## Calculated density of states near the Fermi level and defect formation energy for tellurium vacancies

Using VASP with PBE+D3(BJ), density of states near the Fermi level and defect formation energy were calculated for 14 tellurium vacancies. The table gives the results.

| crystal | crystal structure | defect | DOS within 0.4 eV of the Fermi level (states/eV per atom) | defect formation energy (eV) |
|---|---|---|---|---|
| VGaTe4 | P2/m | Te vacancy (next to 2 Ga and 1 V), cell of 23 atoms | 0.6 | 1.1 |
| NbTeSe | Cm | Te vacancy (site 1 of 3), cell of 26 atoms | 0.5 | 2.4 |
| CdGe2SnTe2 | R3m | Te vacancy (next to 3 Sn), cell of 23 atoms | 0.5 | 1.0 |
| PtTeSe | P3m1 | Te vacancy, cell of 26 atoms | 0.4 | 2.5 |
| Sn2Te2SeS | P3m1 | Te vacancy (site 1 of 2), cell of 23 atoms | 0.4 | 0.6 |
| W3MoTe8 | Pm | Te vacancy (site 3 of 8), cell of 23 atoms | 0.4 | 3.1 |
| BaZrTe6 | Amm2 | Te vacancy (site 1 of 6), cell of 31 atoms | 0.4 | 0.3 |
| Hg2Sb2Te5 | P-3m1 | Te vacancy (next to 3 Sb), cell of 35 atoms | 0.4 | 1.3 |
| HfTe2 | CdI2 type | Te vacancy, cell of 26 atoms | 0.4 | 1.8 |
| WMo3Te7S | Pm | Te vacancy (site 4 of 7), cell of 47 atoms | 0.4 | 2.9 |
| HfTeSe | P3m1 | Te vacancy, cell of 26 atoms | 0.3 | 2.8 |
| Hf2Te3Se | P3m1 | Te vacancy (site 3 of 3), cell of 23 atoms | 0.3 | 1.3 |
| ReMoTeS3 | P3m1 | Te vacancy, cell of 23 atoms | 0.3 | 0.3 |
| GaTe | P6_3/mmc | Te vacancy, cell of 31 atoms | 0.1 | 2.7 |

No clear relation between density of states near the Fermi level and defect formation energy shows up in this table.